**Crystals of two elements, with density of states near the Fermi level and Debye temperature**

The table lists density of states near the Fermi level and Debye temperature for 12 crystals of two elements. All values were calculated with PBEsol in VASP.

| crystal | structure | DOS within 0.2 eV of the Fermi level (states/eV per atom) | elastic Debye temperature (K) |
|---|---|---|---|
| ScC2 | P6/mmm | 0.338 | 984.49 |
| FeB2 | P6/mmm | 0.649 | 844.04 |
| Si2C | I-4m2 | 0.216 | 702.68 |
| NbMo2 | Fmmm | 0.538 | 429.81 |
| Ni3Ge2 | P-6m2 | 0.469 | 393.30 |
| NiCu7 | Fm-3m | 0.321 | 391.67 |
| NaCu2 | cubic Laves | 0.276 | 349.01 |
| CaGa | Cmcm | 0.469 | 309.70 |
| LiPt7 | Fm-3m | 1.061 | 301.08 |
| CdPd | P4/mmm | 0.245 | 268.78 |
| ThNi2 | cubic Laves | 0.977 | 257.62 |
| NaAu2 | cubic Laves | 0.228 | 205.58 |

In this table, the density of states near the Fermi level does not follow the Debye temperature in any clear way. The highest Debye temperature is found for ScC2 (984.49 K), the lowest for NaAu2 (205.58 K).